Change in volume per atom, substitution energy, density of states near the Fermi level and distance to the site's neighbours of silver-doped crystals that contain platinum: calculated values

Using the unnamed code with PBEsol, I calculated the change in volume per atom, substitution energy, density of states near the Fermi level and distance to the site's neighbours of 9 silver-doped crystals that contain platinum, and these are the values.

| crystal | crystal structure | defect | change in volume (%) | substitution energy (eV) | DOS within 0.4 eV of the Fermi level (states/eV per atom) | mean distance to neighbours (Å) |
|---|---|---|---|---|---|---|
| LiCdPt6 | P4/mmm | Ag-doped, cell of 32 atoms | −0.39 | 0.82 | 0.704 | 2.7902 |
| FePt3 | P4/mmm | Ag-doped, cell of 32 atoms | 0.33 | 0.80 | 0.920 | 2.7460 |
| VPt3 | Cu3Au type | Ag-doped, cell of 32 atoms | 0.37 | 1.14 | 0.988 | 2.7590 |
| Pt2Si | P31m | Ag-doped, cell of 27 atoms | 0.40 | 0.36 | 0.141 | 2.8255 |
| Pt7Ir | Cmmm | Ag-doped, cell of 32 atoms | 0.44 | −0.16 | 1.414 | 2.7822 |
| AlPt | P2_13 | Ag-doped, cell of 32 atoms | 0.61 | 1.55 | 0.126 | 2.6748 |
| Pt4Si3Ge | Pm | Ag-doped, cell of 32 atoms | 0.65 | 1.89 | 0.273 | 2.7110 |
| Ti2VPt | Heusler | Ag-doped, cell of 32 atoms | 0.66 | 2.86 | 1.022 | 2.7192 |
| AlCuPt2 | P4/mmm | Ag-doped, cell of 32 atoms | 1.28 | 0.77 | 0.214 | 2.7442 |

Of all entries, Ag-doped Ti2VPt shows the highest substitution energy, at 2.86 eV, while the lowest substitution energy belongs to Ag-doped Pt7Ir, at −0.16 eV. Most crystals with a higher substitution energy have a smaller distance to the site's neighbours. Compared with Ag-doped AlCuPt2, Ag-doped LiCdPt6 has a higher substitution energy (0.82 eV against 0.77 eV) and still a distance to the site's neighbours that is larger (2.7902 Å against 2.7442 Å). I find a further exception in Ag-doped AlPt and Ag-doped Ti2VPt. For Ag-doped AlPt I get a substitution energy of 1.55 eV and a distance to the site's neighbours of 2.6748 Å, whereas Ag-doped Ti2VPt, with the higher substitution energy of 2.86 eV, has a distance to the site's neighbours of 2.7192 Å, which is larger. All defects are neutral. Their energies are for atoms exchanged with the pure elements.